The band gaps of some crystals that contain gallium

Below are 9 crystals that contain gallium. Their band gaps come from calculations with r2SCAN+D3(BJ)-ATM in the unnamed code. The crystal structures were relaxed with PBE before these calculations. The column with the mean atomic mass needs no calculation. The formula is enough to find it.

| crystal | mean atomic mass (u) | band gap (eV) |
|---|---|---|
| Ga2AsN (R3m) | 57.1 | 0.0 |
| GaIn4P5 (R3m) | 68.4 | 0.7 |
| Ga3As2P (Imm2) | 65.0 | 1.1 |
| Al7Ga2InP10 (Pm) | 37.6 | 1.8 |
| Al4GaP5 (R3m) | 33.3 | 1.9 |
| Zn6Al3GaO12 (Cm) | 33.4 | 2.0 |
| Sc2Al3GaN6 (C2/m) | 27.1 | 2.2 |
| Mg5ZnAl3GaO12 (Cm) | 24.1 | 3.4 |
| Mg6Al3GaO12 (Cm) | 22.2 | 3.9 |

Crystals with a larger band gap mostly have a lower mean atomic mass. This is a trend, not a strict rule. Compare GaIn4P5 with Ga2AsN. The band gap is larger for GaIn4P5 (0.7 eV) than for Ga2AsN (0.0 eV). But the mean atomic mass of GaIn4P5 (68.4 u) is higher than that of Ga2AsN (57.1 u).

The mean band gap is 2.5 eV for the 6 crystals that contain aluminium. It is 0.6 eV for the other crystals. The largest band gap belongs to Mg6Al3GaO12, with 3.9 eV. The smallest band gap belongs to Ga2AsN, with 0.0 eV.